We report the effective hole mass and formation energy of 14 crystals that contain germanium, calculated at the PBE level with VASP 6.6.1.

| crystal | structure | hole mass (mₑ) | formation energy (eV/atom) |
|---|---|---|---|
| Zn5GeO6 | P3m1 | 3.00 | −1.294 |
| HfGeO4 | Pmmm | 2.03 | −2.487 |
| Zr3GeO8 | Immm | 1.88 | −2.910 |
| ZrHf2GeO8 | P-4m2 | 1.34 | −2.885 |
| LaTaSiGeO8 | I-4m2 | 1.31 | −2.538 |
| GeSnSb4S8 | P1 | 0.68 | −0.228 |
| Ge2Bi2Te3S2 | Cm | 0.49 | −0.122 |
| Si6GeC7 | I-4m2 | 0.49 | −0.173 |
| GeSnC6 | P-42m | 0.40 | 1.196 |
| ZrPtGe | half-Heusler | 0.37 | −1.009 |
| Zn2SiGeP4 | I-4 | 0.27 | −0.275 |
| GeTe | R3m | 0.20 | −0.093 |
| Si5Ge6Sn | Cm | 0.10 | 0.049 |
| Ge4Te3S | R3m | 0.07 | −0.104 |

At the two ends of the formation energy range sit GeSnC6, with 1.196 eV/atom, and Zr3GeO8, with −2.910 eV/atom. As a general tendency, the formation energy is lower in crystals whose effective hole mass is larger. The trend does not hold for Zn5GeO6 and ZrHf2GeO8. Although Zn5GeO6 has the larger effective hole mass (3.00 mₑ versus 1.34 mₑ), its formation energy of −1.294 eV/atom is higher than the −2.885 eV/atom of ZrHf2GeO8. For the 5 crystals that contain oxygen, the formation energy averages −2.423 eV/atom. The other crystals average −0.084 eV/atom.